# Computed outward shift of the neighbours and maximum shift of a host atom for a set of point defects in crystals that contain tungsten

In the table, 16 point defects in crystals that contain tungsten are listed together with their outward shift of the neighbours and maximum shift of a host atom, obtained from MACE-MPA-0 calculations performed in MACE.

```
crystal	crystal structure	defect	mean outward shift of neighbours (Å)	max. shift of a host atom (Å)
Al10WMo	P312	Al vacancy (site 2 of 5), cell of 35 atoms	-0.037	0.1
TaWN2	Imm2	W-on-Ta antisite, cell of 32 atoms	-0.023	0.0
TiAl6W	C2/m	Ti-on-Al antisite (next to 8 Al, 2 Ti and 2 W), cell of 24 atoms	0.010	0.1
Ti2Al12WMo	I4/mmm	Ti vacancy, cell of 31 atoms	-0.032	0.2
TiTa4Al18W	Cmmm	Al vacancy (next to 8 Al, 2 Ta, 1 Ti and 1 W), cell of 47 atoms	-0.047	0.1
TiIr2WO8	Immm	O vacancy (next to 2 Ir and 1 Ti), cell of 23 atoms	-0.025	0.2
NbWMo	P3m1	Mo-on-Nb antisite, cell of 27 atoms	-0.020	0.0
TaW	Cmmm	Ta-on-W antisite, cell of 32 atoms	0.026	0.0
Ba2CaWO6	I4/m	Ba vacancy, cell of 29 atoms	0.078	0.3
Li2CuWMoO8	P1	Li vacancy (site 1 of 2), cell of 25 atoms	0.096	0.1
WO3	P4/mmm	W vacancy, −0.5% biaxial strain in the (001) plane, cell of 31 atoms	-0.064	0.2
Ba2CdWO6	Fm-3m	Ba vacancy, cell of 29 atoms	0.095	0.2
Ti2WSi6	C222	W vacancy, cell of 35 atoms	-0.058	0.1
WMoN	I-4m2	Mo vacancy, cell of 29 atoms	-0.054	0.1
Ta2WC3	Cmcm	W-on-Ta antisite (site 2 of 2), cell of 24 atoms	-0.009	0.1
WSiC2	P6_3mc	C vacancy (3-fold site), cell of 31 atoms	-0.086	0.3
```

Of the crystals listed, the Li vacancy in Li2CuWMoO8 has the largest outward shift of the neighbours, 0.096 Å, and the C vacancy in WSiC2 has the smallest outward shift of the neighbours, -0.086 Å. The outward shifts of the neighbours and maximum shifts of a host atom in the table show no consistent connection.